# Computed values of densities of states near the Fermi level for crystals that contain rhodium

I used GPAW 26.7.0 with PBEsol to calculate the densities of states near the Fermi level of 14 crystals that contain rhodium. The table collects the results. Before the calculations, the crystal structures had been relaxed with PBE. Unlike the other columns, the mean atomic mass comes from the formula, not from the calculations.

| crystal | DOS within 0.2 eV of the Fermi level (states/eV per atom) | mean atomic mass (u) |
|---|---|---|
| RhIr2 (CdI2 type) | 1.04 | 162.5 |
| NiPt2Rh (P3m1) | 1.77 | 137.9 |
| ScRh5 (P6/mmm) | 1.36 | 93.3 |
| Fe5Rh4Ir (P4/m) | 1.08 | 88.3 |
| Cu6PtRh (P-6m2) | 0.55 | 84.9 |
| Fe5CoRh4 (P4/m) | 0.98 | 75.0 |
| Co4AgRh (P-6) | 0.84 | 74.4 |
| Co2Rh (CdI2 type) | 1.29 | 73.6 |
| Ni2Rh (CdI2 type) | 1.66 | 73.4 |
| Al3CoPtRh (P4mm) | 0.45 | 73.0 |
| RhSi (P2_1/c) | 0.09 | 65.5 |
| LaRh2B2C (I4/mmm) | 0.39 | 63.1 |
| RhIrO4 (Cmmm) | 0.54 | 59.9 |
| Sr2RhO4 (I4/mmm) | 0.48 | 48.9 |

The density of states near the Fermi level tends to grow with the mean atomic mass, with some exceptions. The tendency does not hold for RhIr2 and Ni2Rh. The mean atomic mass of RhIr2 is higher (162.5 u against 73.4 u), but its density of states near the Fermi level (1.04 states/eV per atom) is lower than that of Ni2Rh (1.66 states/eV per atom). I would point to Co4AgRh and Ni2Rh, whose mean atomic mass is 74.4 u and 73.4 u, nearly the same, while the density of states near the Fermi level is 0.84 states/eV per atom for Co4AgRh and 1.66 states/eV per atom for Ni2Rh.